### Crystals that contain nitrogen: calculated volume per atom and bulk modulus

Listed below are 7 crystals that contain nitrogen together with their volume per atom and bulk modulus, as calculated with MACE-MPA-0 using MACE 0.3.16.

| crystal | structure | volume per atom (Å³) | bulk modulus (GPa) |
|---|---|---|---|
| ScInC3N6 | R3c | 14.224 | 75.8 |
| Al5P3N2 | Imm2 | 15.838 | 106.3 |
| Sn3N4 | P6_3/m | 17.071 | 128.4 |
| ScAl2Ga4InN8 | I-4m2 | 12.233 | 158.7 |
| Ta2W2CN | P2/m | 12.922 | 277.3 |
| TaNb3C2N2 | Pmm2 | 11.071 | 329.5 |
| TaNbN2 | P321 | 11.345 | 355.3 |

Crystals with a larger volume per atom tend to have a lower bulk modulus. One counterexample is Sn3N4, whose volume per atom of 17.071 Å³ is larger than that of ScInC3N6 (14.224 Å³). Its bulk modulus of 128.4 GPa is nevertheless higher than the 75.8 GPa found for ScInC3N6.

The bulk modulus ranges from 75.8 GPa for ScInC3N6 to 355.3 GPa for TaNbN2. Of the crystals in the table, 3 contain tantalum. Their mean bulk modulus is 320.7 GPa, against 117.3 GPa for the others.